**Table of elastic constant C33, elastic constant C44 and lattice parameter a for crystals of space group R-3c that contain carbon**

Below are the elastic constant C33, elastic constant C44 and lattice parameter a of 10 crystals of space group R-3c that contain carbon. None of these numbers are measured. They come from PBEsol calculations done in VASP 6.6.1.

| crystal | C33 (GPa) | C44 (GPa) | a (Å) |
|---|---|---|---|
| CdSe3C | 45.1 | 12.0 | 6.3185 |
| CaSe3C | 29.5 | 13.5 | 6.4648 |
| ZnSe3C | 62.6 | 13.9 | 6.0496 |
| CdCS3 | 54.0 | 15.6 | 5.9905 |
| CaCS3 | 36.0 | 15.7 | 6.1458 |
| ZnCS3 | 78.1 | 19.2 | 5.7125 |
| CaCO3 | 85.9 | 34.7 | 5.0069 |
| CdCO3 | 101.7 | 34.9 | 4.9602 |
| ZnCO3 | 156.0 | 43.5 | 4.6651 |
| MgCO3 | 150.3 | 56.2 | 4.6484 |

Looking at the lattice parameter a, the range runs from 4.6484 Å for MgCO3 up to 6.4648 Å for CaSe3C. If you compare elastic constants C33 and lattice parameters a, the crystals with the higher elastic constants C33 mostly have the smaller lattice parameters a. CdSe3C goes against this. Its elastic constant C33 is higher than that of CaCS3 (45.1 GPa against 36.0 GPa), yet its lattice parameter a is larger (6.3185 Å against 6.1458 Å). Averaged over the 4 entries that contain oxygen, the lattice parameter a is 4.8201 Å, compared with 6.1136 Å for the remaining ones.